Computed values of band gap, effective electron mass and effective hole mass across crystals of space group C2

This section reports calculated band gap, effective electron mass and effective hole mass for 7 crystals of space group C2. All values were obtained with r2SCAN as implemented in GPAW 26.7.0. All calculations were performed on structures that had been relaxed beforehand with PBE.

```json
[
  {"crystal": "In2Cu2Te3S", "band gap (eV)": 0.3, "electron mass (mₑ)": 0.05, "hole mass (mₑ)": 0.338},
  {"crystal": "Al2GaIn3As4P2", "band gap (eV)": 1.0, "electron mass (mₑ)": 0.08, "hole mass (mₑ)": 0.160},
  {"crystal": "ZnGa4HgS8", "band gap (eV)": 2.1, "electron mass (mₑ)": 0.23, "hole mass (mₑ)": 0.510},
  {"crystal": "Ge4Se5S3", "band gap (eV)": 2.1, "electron mass (mₑ)": 1.16, "hole mass (mₑ)": 1.665},
  {"crystal": "SnCO4", "band gap (eV)": 2.7, "electron mass (mₑ)": 0.61, "hole mass (mₑ)": 4.678},
  {"crystal": "SnSiO4", "band gap (eV)": 3.1, "electron mass (mₑ)": 0.63, "hole mass (mₑ)": 2.370},
  {"crystal": "GeCO4", "band gap (eV)": 4.5, "electron mass (mₑ)": 0.69, "hole mass (mₑ)": 3.891}
]
```

There is a general tendency for the band gap to be larger in crystals with a larger effective hole mass. The tendency does not hold for In2Cu2Te3S and Al2GaIn3As4P2: with 0.338 mₑ the effective hole mass of In2Cu2Te3S is larger than the 0.160 mₑ of Al2GaIn3As4P2, while the band gap of In2Cu2Te3S, 0.3 eV, is smaller than that of Al2GaIn3As4P2, 1.0 eV. The 3 crystals that contain oxygen have a mean band gap of 3.4 eV, compared with 1.4 eV for the remaining ones.

The calculations give no indication of whether each of these crystals can be produced. Some of them have so far been described only in theory.